# Formation energy, volume per atom and density of crystals of space group I-4

This table holds the calculated formation energy, volume per atom and density of 13 crystals of space group I-4. The calculations were done in SevenNet at the SevenNet-l3i5 level. The column with the mean atomic mass needs no calculation, since the formula alone determines it.

| crystal | formation energy (eV/atom) | mean atomic mass (u) | volume per atom (Å³) | density (g/cm³) |
|---|---|---|---|---|
| LiSiBO4 | -2.573 | 15.69 | 9.753 | 2.67 |
| AlNO4 | -1.027 | 17.50 | 11.485 | 2.53 |
| LaYScAlO6 | -3.343 | 39.57 | 11.871 | 5.54 |
| AlGaCu2S4 | -0.705 | 44.00 | 18.907 | 3.86 |
| AlGaIn2N4 | -0.432 | 47.80 | 13.424 | 5.91 |
| Hf2NbAlO8 | -3.101 | 50.41 | 10.753 | 7.78 |
| ZrHf2TiO8 | -3.330 | 52.01 | 11.188 | 7.72 |
| LiZrHfBiO6 | -2.538 | 58.16 | 13.495 | 7.16 |
| ZnCdSi2As4 | -0.161 | 66.71 | 23.565 | 4.70 |
| Mg2HfSiAs4 | -0.392 | 69.36 | 26.223 | 4.39 |
| Ga2CdSe4 | -0.625 | 81.11 | 27.179 | 4.96 |
| GaInCu2Te4 | -0.286 | 102.75 | 29.673 | 5.75 |
| Sn9C | 0.279 | 108.04 | 31.171 | 5.76 |

Crystals with a larger volume per atom mostly have a higher formation energy as well. This does not hold for LaYScAlO6 and LiSiBO4. The volume per atom of LaYScAlO6 is larger (11.871 Å³ against 9.753 Å³), but its formation energy of -3.343 eV/atom is lower than the -2.573 eV/atom of LiSiBO4. AlGaCu2S4 and AlGaIn2N4 form a further exception: AlGaCu2S4 has the larger volume per atom of the two (18.907 Å³ against 13.424 Å³), but its formation energy is lower than that of AlGaIn2N4 (-0.705 eV/atom against -0.432 eV/atom).